Using VASP with r2SCAN, the gap between filled and empty levels, maximum atomic spin moment and outward shift of the neighbours were calculated for each of 11 point defects in crystals that contain aluminium, and the table records the results.

```
crystal      crystal structure                                                       defect  gap between filled and empty levels (eV)  max. spin moment of an atom (μB)  mean outward shift of neighbours (Å)
Cr4AlCuSe8               F-43m  Cu-on-Se antisite (next to 3 Cr and 1 Cu), cell of 28 atoms                                     0.000                             3.342                                 0.069
YAlO3                     Imma                                  Y vacancy, cell of 39 atoms                                     0.050                             0.608                                 0.126
AlInO3                     R3c                                 In vacancy, cell of 39 atoms                                     0.313                             0.608                                 0.127
Al4Bi2O9                  Pbam                                 Bi vacancy, cell of 29 atoms                                     0.000                             0.539                                 0.244
Al5GaN6                   P3m1                   Al vacancy (site 1 of 5), cell of 47 atoms                                     0.334                             0.523                                 0.209
ZnAl4CdO8                F-43m                                 Al vacancy, cell of 27 atoms                                     0.000                             0.478                                 0.220
Al3GaP4                     Cm             Ga-on-P antisite (site 2 of 4), cell of 32 atoms                                     0.408                             0.365                                 0.115
Al4GaAsP4                   Cm             Al-on-P antisite (site 2 of 4), cell of 30 atoms                                     0.000                             0.179                                 0.167
AlGa3InSb5                 R3m                   Ga vacancy (site 2 of 3), cell of 29 atoms                                     0.000                             0.137                                −0.234
AlN                zinc blende                                  N vacancy, cell of 53 atoms                                     0.000                             0.032                                −0.002
Al3Ga3SbAs5                 Cm            Sb-on-Al antisite (site 2 of 3), cell of 24 atoms                                     0.134                             0.000                                 0.255
```

The gap between filled and empty levels did not follow the maximum atomic spin moment in any clear way here.